Calculated distance to the site's neighbours and change in volume per atom (method MACE-MPA-0+D3(BJ), code MACE 0.3.16) are tabulated for 15 point defects in crystals that contain aluminium.

| crystal | crystal structure | defect | mean distance to neighbours (Å) | change in volume (%) |
|---|---|---|---|---|
| Al5InAs6 | Cm | 20% Zn | 2.4688 | 1.45 |
| AlBP2 | P3m1 | Sc-doped, cell of 36 atoms | 2.3750 | -0.25 |
| AlGaO3 | R32 | 12.5% Zn | 2.0781 | 1.60 |
| GaAlAs2 | P3m1 | Cd-doped, cell of 36 atoms | 2.6167 | 1.41 |
| Sc3Al2N5 | I4/mmm | 6.67% Ti | 2.1098 | -1.12 |
| AlIn2As2P | Cm | 25% Fe | 2.3665 | -1.25 |
| Al3GaIn2N6 | P3m1 | Ge-doped, cell of 36 atoms | 2.3859 | 4.50 |
| Al3Ga5Se8 | P3m1 | 8.33% Cd | 2.6172 | 0.98 |
| Al2O3 | Pbcn | Ce-doped, cell of 40 atoms | 2.2474 | 5.00 |
| MgAl2SiO6 | P-3m1 | In-doped, cell of 40 atoms | 2.1231 | 0.35 |
| Al5InP6 | Cm | Ga-doped, cell of 24 atoms | 2.3738 | 0.08 |
| Al2GaInN4 | I-4 | Zn-doped, cell of 32 atoms | 2.0296 | 0.94 |
| ScAlIn2O6 | R3 | 25% Ge | 1.9959 | -4.06 |
| AlGaH6 | Imma | Hg-doped, cell of 32 atoms | 1.9212 | 6.39 |
| AlInSe2 | Cm | 16.7% Zn | 2.6462 | -7.53 |

- The distance to the site's neighbours ranges from 1.9212 Å for Hg-doped AlGaH6 to 2.6462 Å for AlInSe2 with 16.7% Zn.
- In this set, knowing the distance to the site's neighbours gives no useful indication of the change in volume per atom.
- The distance to the site's neighbours of Al3Ga5Se8 with 8.33% Cd (2.6172 Å) is close to that of AlInSe2 with 16.7% Zn (2.6462 Å). Their changes in volume per atom, 0.98 % and -7.53 %, are not.